# Properties of crystals of space group I-4m2: estimated Vickers hardness, elastic constant C13 and elastic constant C11

The following entries cover 11 crystals of space group I-4m2. Their estimated Vickers hardness, elastic constant C13 and elastic constant C11 are calculated values, obtained with PET-OMAD-S in UPET 0.3.1.

| crystal | estimated Vickers hardness (GPa) | C13 (GPa) | C11 (GPa) |
|---|---|---|---|
| In5Sb2As3 | 3.23 | 38.59 | 80 |
| GaIn2SbAs2 | 3.43 | 40.02 | 84 |
| In3As2P | 4.03 | 44.55 | 98 |
| AlGa4Sb5 | 4.04 | 36.45 | 89 |
| AlIn2As3 | 4.14 | 45.61 | 101 |
| SiGe4Sn | 4.85 | 45.64 | 110 |
| Al2In3P5 | 5.19 | 56.85 | 126 |
| Al2InAs2N | 5.21 | 71.59 | 146 |
| Ga2In3P5 | 5.22 | 54.18 | 124 |
| Ga2BSbAs2 | 5.85 | 52.44 | 122 |
| GaB2SbAs2 | 9.03 | 63.84 | 180 |

As a rule, though not without exceptions, the crystals whose estimated Vickers hardness is higher also have the higher elastic constant C11. The tendency does not hold for Ga2BSbAs2 and Al2In3P5. With an estimated Vickers hardness of 5.85 GPa, Ga2BSbAs2 exceeds Al2In3P5 (5.19 GPa), while its elastic constant C11 of 122 GPa is lower than the 126 GPa of Al2In3P5.